The table below gives maximum atomic spin moment and mean nearest-neighbour distance for 16 sheets that contain chlorine. All values were obtained from rev-vdW-DF2 calculations carried out in VASP.

| crystal | form | max. spin moment of an atom (μB) | mean nearest-neighbour distance (Å) |
|---|---|---|---|
| MnCdCl4 | single layer | 4.437 | 2.56 |
| MnNi2Cl6 | 2 layers | 4.412 | 2.40 |
| ScFeCl6 | single layer | 3.833 | 2.41 |
| Mn2As3P2Cl3 | single layer | 3.771 | 2.40 |
| AlFeCl2O2 | single layer | 3.670 | 2.05 |
| FeCl2 | 2 layers | 3.498 | 2.45 |
| VCrCl6 | single layer | 2.868 | 2.35 |
| CrPCl | turned 180°, P over P | 2.359 | 2.35 |
| Fe2AsCl | 2 layers | 2.291 | 2.43 |
| NiSnCl2O2 | 2 layers | 1.527 | 2.19 |
| Ni2BrCl3 | 2 layers | 1.425 | 2.41 |
| NiCl2 | 3 layers | 1.423 | 2.38 |
| TiNiCl6 | 2 layers | 1.391 | 2.35 |
| NiICl | single layer | 1.303 | 2.53 |
| TiCl3 | 2 layers | 0.834 | 2.41 |
| CuCl2 | 5 layers | 0.461 | 2.29 |

Of all entries, MnCdCl4 shows the largest mean nearest-neighbour distance and AlFeCl2O2 the smallest, at 2.56 Å and 2.05 Å respectively. Sorting the crystals by maximum atomic spin moment does not bring any clear order into their mean nearest-neighbour distances.